**Worked example: substitution energy and maximum gap near the Fermi level of point defects in crystals that contain arsenic**

The substitution energy and maximum gap near the Fermi level of 11 point defects in crystals that contain arsenic appear in the table that follows. They come from calculations with PBE, carried out in SIESTA 5.4.2.

```
crystal      crystal structure                      defect  substitution energy (eV)  max. gap near the Fermi level (eV)
Al3As2P                   Imm2  Ge-doped, cell of 30 atoms                     2.025                               1.266
LiBeAs                  P4/nmm  Sn-doped, cell of 24 atoms                     1.893                               0.531
Al3Ga2InAs6                 Cm  Si-doped, cell of 24 atoms                     1.617                               0.650
AlGa2As3                 I-4m2  Si-doped, cell of 30 atoms                     1.476                               0.613
AlGa2SbAs2                  Cm  Ge-doped, cell of 36 atoms                     0.572                               0.360
MgSnAs2                  I-42d  In-doped, cell of 32 atoms                     0.462                               0.472
Mg2CdAsP                  P3m1  Cu-doped, cell of 30 atoms                     0.461                               0.412
Al2AsP                      Pm  Se-doped, cell of 24 atoms                     0.379                               1.311
CaMgAsBr                  Pmm2  Te-doped, cell of 32 atoms                     0.172                               1.077
Al3SbAs2                  P3m1   P-doped, cell of 24 atoms                    −0.106                               0.698
Cu3AsS4                 Pmn2_1  Si-doped, cell of 32 atoms                    −2.073                               1.231
```

- No crystal in the table exceeds the maximum gap near the Fermi level of Se-doped Al2AsP, which is 1.311 eV, and none falls below that of Ge-doped AlGa2SbAs2, which is 0.360 eV.
- The maximum gap near the Fermi level does not follow the substitution energy in any obvious way here.
- Averaged over the 3 crystals that contain gallium, the maximum gap near the Fermi level comes to 0.541 eV, compared with 0.875 eV for the rest.

Each defect is neutral, and its energy is given for atoms exchanged with the pure elements.